## Results for crystals that contain manganese: transverse speed of sound, maximum zone-centre phonon frequency without LO shift and degree of spin polarisation near the Fermi level

Calculated transverse speed of sound, maximum zone-centre phonon frequency without LO shift and degree of spin polarisation near the Fermi level are given for 8 crystals that contain manganese. The calculations used PBEsol and were run in VASP.

| crystal | structure | transverse speed of sound (km/s) | max. phonon at Γ, no LO shift (cm⁻¹) | degree of spin polarisation (%) |
|---|---|---|---|---|
| Mn2ZnAl | P4/mmm | 3.39 | 318.96 | 47.7 |
| MnCoOsSi | F-43m | 3.04 | 314.44 | 98.5 |
| Mn2FeNi | P4/mmm | 3.16 | 298.90 | 28.6 |
| Mn4Se3S | P-43m | 1.76 | 283.14 | 42.9 |
| Mn2NiPt | P4/mmm | 2.51 | 279.60 | 14.3 |
| MnCoNiPd | Pmm2 | 2.96 | 258.28 | 40.7 |
| MnPtSb | half-Heusler | 1.73 | 180.60 | 84.5 |
| MnTe | NiAs type | 1.97 | 175.61 | 33.7 |

The maximum zone-centre phonon frequency without LO shift ranges from 175.61 cm⁻¹ for MnTe to 318.96 cm⁻¹ for Mn2ZnAl. There is a tendency for the transverse speed of sound to be higher in crystals whose maximum zone-centre phonon frequency without LO shift is higher, with some exceptions. A counterexample is Mn4Se3S against MnCoNiPd: its maximum zone-centre phonon frequency without LO shift is higher (283.14 cm⁻¹ against 258.28 cm⁻¹), but its transverse speed of sound of 1.76 km/s is lower than the 2.96 km/s of MnCoNiPd.